## Sheets that contain indium and their layer spacing, band gap and mean nearest-neighbour distance

For 6 sheets that contain indium, we calculated the layer spacing, band gap and mean nearest-neighbour distance with LDA, running VASP 6.6.1. Here is what came out.

```
crystal,form,layer spacing (Å),band gap (eV),mean nearest-neighbour distance (Å)
InTe,"parallel, Te over In",8.57,0.9,2.78
In2TeSe,2 layers,8.70,0.8,2.71
InSe,3 layers,8.25,0.8,2.62
GaIn3Te2Se2,2 layers,8.51,0.8,2.61
GaInSe2,2 layers,8.17,1.1,2.53
GaInS2,"turned 180°, S over a hollow",7.75,1.4,2.41
```

- As a rough rule here, the larger the band gap, the smaller the layer spacing.
- The trend does not hold for InTe compared with InSe. With 0.9 eV against 0.8 eV, InTe has the larger band gap, but its layer spacing of 8.57 Å is larger than that of InSe, which is 8.25 Å.
- If we take only the 3 crystals that contain tellurium, their mean band gap is 0.8 eV, while the rest of the table averages 1.1 eV.